Results for crystals that contain zirconium: band gaps

For 10 crystals that contain zirconium, the table lists band gaps. These are calculated values, obtained with HSE06 in the unnamed code. The structures had already been relaxed with r2SCAN before any of these calculations. The mean atomic mass follows from the formula alone and needs no calculation of this kind.

```
crystal             mean atomic mass (u)  band gap (eV)
ZrTi3O8 (Pm)                          30            4.6
ZrZnF6 (R-3)                          34            8.5
ZrGeO4 (I4_1/amd)                     38            6.3
SrCaZr2O6 (P4/mmm)                    41            4.9
Zr2TiZn3N6 (P31m)                     43            2.9
ZrNb3N4 (Pmm2)                        53            0.0
ZrMo2CN2 (Imm2)                       54            0.0
Sr2ZrHfO6 (Fm-3m)                     54            5.1
Zr2TaSi2 (P4/mbm)                     84            0.0
ZrAg5 (P4/mmm)                       105            0.0
```

Broadly, the higher the mean atomic mass, the smaller the band gap, though the rule is not strict. Sr2ZrHfO6 goes against this: its mean atomic mass is higher than that of Zr2TiZn3N6 (54 u against 43 u), yet its band gap is larger (5.1 eV against 2.9 eV). Comparing ZrGeO4 with ZrTi3O8 turns up another exception. The mean atomic mass of ZrGeO4 is higher at 38 u, against 30 u for ZrTi3O8, whereas its band gap is larger, at 6.3 eV against 4.6 eV. The 4 crystals that contain oxygen have a mean band gap of 5.2 eV, compared with 1.9 eV for the rest.